The table below gives the transverse speed of sound, mean nearest-neighbour distance and Young's modulus for 8 crystals of space group Cmmm that contain oxygen. All numbers come from MACE-MPA-0 calculations run in MACE.

```
crystal	transverse speed of sound (km/s)	mean nearest-neighbour distance (Å)	Young's modulus (GPa)
Bi2O5	1.758	2.1451	56.2
SrLiNb2O6	4.067	2.1368	205.9
NaTa2O5	2.880	2.0898	170.3
TiTeO4	3.386	2.0324	161.8
TaNiO4	3.200	1.9841	189.2
ZrSiO4	4.926	1.8559	298.8
SiGeO4	5.700	1.8246	408.4
BaSrLi8B4O12	3.230	1.6752	77.6
```

SiGeO4 has a transverse speed of sound of 5.700 km/s. This is the highest transverse speed of sound in the table. Bi2O5 has the lowest transverse speed of sound, at 1.758 km/s. The columns for Young's modulus and transverse speed of sound show a trend. The transverse speed of sound mostly increases as the Young's modulus increases. The trend does not hold for NaTa2O5 and BaSrLi8B4O12. NaTa2O5 has a Young's modulus of 170.3 GPa, while BaSrLi8B4O12 has 77.6 GPa. However, NaTa2O5 has a transverse speed of sound of 2.880 km/s, which is lower than the 3.230 km/s of BaSrLi8B4O12.